The table below lists the distance to the site's neighbours and change in volume per atom of 15 point defects in crystals that contain silicon, as they were calculated with CHGNet 0.3.0 in the chgnet package.

| crystal | crystal structure | defect | mean distance to neighbours (Å) | change in volume (%) |
|---|---|---|---|---|
| HfSi2 | Cmcm | As-doped, cell of 30 atoms | 2.73 | 0.56 |
| PdPt3Si2Ge2 | Pm | 25% Al | 2.72 | -0.94 |
| SiGe2 | I-4m2 | 25% Sb | 2.64 | 8.98 |
| Si7Ge3 | R3m | Mg-doped, cell of 30 atoms | 2.62 | 1.57 |
| Si7Ge | Cm | 14.3% Al | 2.48 | 3.28 |
| Si5Ge | Imm2 | Ga-doped, cell of 30 atoms | 2.47 | 0.02 |
| Si2Ge3 | R3m | 5.56% P | 2.41 | -0.50 |
| Co2NiSi6 | I4/mmm | Ge-doped, cell of 36 atoms | 2.40 | 0.56 |
| Fe5Si3 | P6_3/mcm | Mn-doped, cell of 32 atoms | 2.37 | 0.29 |
| Si11Ge | P-4m2 | 9.09% B | 2.11 | -6.55 |
| NbSiC2 | P6_3mc | 12.5% Ga | 2.02 | 1.16 |
| Si2GeC | Pmn2_1 | 25% Al | 2.01 | 3.46 |
| ZnSiN2 | R3m | Cu-doped, −1% biaxial strain in the (0001) plane, cell of 28 atoms | 2.00 | -0.13 |
| SiC | P6_3mc | N-doped, cell of 48 atoms | 1.92 | -0.13 |
| Si3Ge2SnN8 | Pm | Cr-doped, cell of 28 atoms | 1.85 | 0.08 |

The distance to the site's neighbours and the change in volume per atom did not show any clear connection here. The distance to the site's neighbours of SiGe2 with 25% Sb, 2.64 Å, lay close to that of Mg-doped Si7Ge3, 2.62 Å. Their change in volume per atom, on the other hand, was clearly different: 8.98 % against 1.57 %.